Results for crystals that contain antimony: cohesive energies

Calculations with RPA@HF, performed in VASP 6.6.1, provide the cohesive energies of the 11 crystals that contain antimony tabulated below. The crystal structures had been relaxed with r2SCAN beforehand. Unlike the other columns, the mean atomic mass is derived from the formula alone and not from the calculations.

```
crystal        structure  cohesive energy (eV/atom)  mean atomic mass (u)
Li9SbAs2            Immm                      2.422                    28
B3Sb2P            Cmc2_1                      4.081                    51
K2BiSbO4              C2                      3.340                    59
BSb             wurtzite                      3.740                    66
ZnAlSbSe             R3m                      2.837                    73
AlSb            wurtzite                      3.102                    74
AlSb         zinc blende                      3.107                    74
Al2In2SbAs3         Amm2                      3.002                    79
Cs2Ca2SbAs          P4mm                      2.570                    90
GaSb         zinc blende                      2.699                    96
BaSb               P-6m2                      3.194                   130
```

The mean atomic mass and the cohesive energy do not appear to be related in any systematic way for these crystals. Averaged over the 3 crystals that contain arsenic, the cohesive energy is 2.665 eV/atom. The average for the other crystals is 3.263 eV/atom. The cohesive energy ranges from 2.422 eV/atom for Li9SbAs2 to 4.081 eV/atom for B3Sb2P.